# Volume per atom and density of crystals that contain cobalt

Below, the table shows the volume per atom and density of 14 crystals that contain cobalt, as we calculate them with r2SCAN in VASP 6.6.1. We obtain the mean atomic mass from the formula, not from the calculations.

| crystal | volume per atom (Å³) | mean atomic mass (u) | density (g/cm³) |
|---|---|---|---|
| V2CoO4 (spinel) | 10.57 | 32 | 5.0 |
| CoNi3 (Cu3Au type) | 10.58 | 59 | 9.2 |
| Co3Cu (P-6m2) | 10.92 | 60 | 9.1 |
| Ti2NbCo9 (Cmmm) | 11.29 | 60 | 8.8 |
| Co4Ni5Mo3 (P4/mmm) | 11.47 | 68 | 9.9 |
| VCo2Si2 (I4/mmm) | 12.12 | 45 | 6.2 |
| CoNi6PtSi8 (Pm) | 12.25 | 52 | 7.0 |
| NbCo2 (P6_3/mmc) | 12.37 | 70 | 9.4 |
| NbAlCo2 (Heusler) | 13.04 | 59 | 7.6 |
| HfCoNiSi2 (Cmme) | 13.16 | 70 | 8.9 |
| YCo6Ge6 (P6/mmm) | 13.23 | 68 | 8.5 |
| Al8CoCu3 (C222) | 14.08 | 39 | 4.6 |
| CoTe (NiAs type) | 17.20 | 93 | 9.0 |
| CoCu2SnS4 (Fmm2) | 19.34 | 54 | 4.6 |

The density and the mean atomic mass mostly rise together: a higher density usually comes with a higher mean atomic mass. CoNi3 does not follow this trend. Its density is higher than that of YCo6Ge6 (9.2 g/cm³ against 8.5 g/cm³), but its mean atomic mass is lower (59 u against 68 u). In YCo6Ge6 the atoms are heavier than in CoNi3, but they also have more room, at 13.23 Å³ per atom against 10.58 Å³. Density is mean atomic mass divided by volume per atom, so the larger volume makes YCo6Ge6 the less dense of the two. The density is almost the same for Co3Cu (9.1 g/cm³) and CoTe (9.0 g/cm³). Their mean atomic masses, 60 u and 93 u, are clearly different. The 3 crystals that contain copper have a mean density of 6.1 g/cm³, while the others average 8.1 g/cm³.